The table below gives band gap, volume per atom and entropy at 298 K for 8 crystals that contain beryllium. All values were obtained from LDA calculations carried out in VASP.

| crystal | band gap (eV) | volume per atom (Å³) | entropy at 298 K (J/(K·mol of atoms)) |
|---|---|---|---|
| ZnBe3Se4 (P-43m) | 2.49 | 17.777 | 24.77 |
| ZnBeSe2 (P-4m2) | 2.43 | 19.019 | 28.29 |
| BeSe (zinc blende) | 2.40 | 16.514 | 21.29 |
| Zn3BeSe4 (P-43m) | 1.91 | 20.319 | 31.82 |
| Be5Pt (F-43m) | 0.16 | 8.544 | 13.57 |
| Be5Pd (F-43m) | 0.00 | 8.545 | 13.24 |
| Be5Co (F-43m) | 0.00 | 7.675 | 12.50 |
| BePd (CsCl type) | 0.00 | 10.714 | 23.65 |

The highest entropy at 298 K in the table belongs to Zn3BeSe4 (31.82 J/(K·mol of atoms)), and the lowest to Be5Co (12.50 J/(K·mol of atoms)). A higher entropy at 298 K is mostly accompanied by a larger volume per atom in this set, though not in every case. Compared with Be5Pd, Be5Pt has a higher entropy at 298 K (13.57 J/(K·mol of atoms) versus 13.24 J/(K·mol of atoms)) but a volume per atom that is smaller (8.544 Å³ versus 8.545 Å³), contrary to the general tendency. A mean entropy at 298 K of 28.29 J/(K·mol of atoms) is found for the 3 crystals that contain zinc, compared with 16.85 J/(K·mol of atoms) for the rest.